Point defects in crystals that contain sodium: maximum shift of a host atom and maximum gap near the Fermi level

This report covers 7 point defects in crystals that contain sodium. Their maximum shift of a host atom and maximum gap near the Fermi level were obtained from r2SCAN calculations carried out with the unnamed plane-wave code.

| crystal | crystal structure | defect | max. shift of a host atom (Å) | max. gap near the Fermi level (eV) |
|---|---|---|---|---|
| NaScNCl | R3m | N vacancy, cell of 51 atoms | 0.12 | 1.75 |
| Na3InP2O8 | C2/m | He interstitial, cell of 43 atoms | 0.12 | 4.39 |
| NaSrIn3P4 | P-43m | In-on-Na antisite, cell of 36 atoms | 0.14 | 0.45 |
| Na6MgO4 | P6_3mc | O vacancy (6-fold site), cell of 43 atoms | 0.21 | 1.67 |
| NaLiAg2Cl4 | Pmm2 | Ag interstitial, cell of 33 atoms | 0.99 | 1.85 |
| Na2O | antifluorite | Cu interstitial, cell of 49 atoms | 1.16 | 2.04 |
| KNaLi6Pb2O8 | P1 | Na interstitial, cell of 37 atoms | 1.20 | 2.02 |

The He interstitial in Na3InP2O8 has the largest maximum gap near the Fermi level in the table, at 4.39 eV, and the In-on-Na antisite in NaSrIn3P4 has the smallest maximum gap near the Fermi level, at 0.45 eV. Taken side by side, the maximum shift of a host atom and the maximum gap near the Fermi level of these crystals scatter without a clear pattern. The 4 crystals that contain oxygen have a mean maximum gap near the Fermi level of 2.53 eV, the others one of 1.35 eV.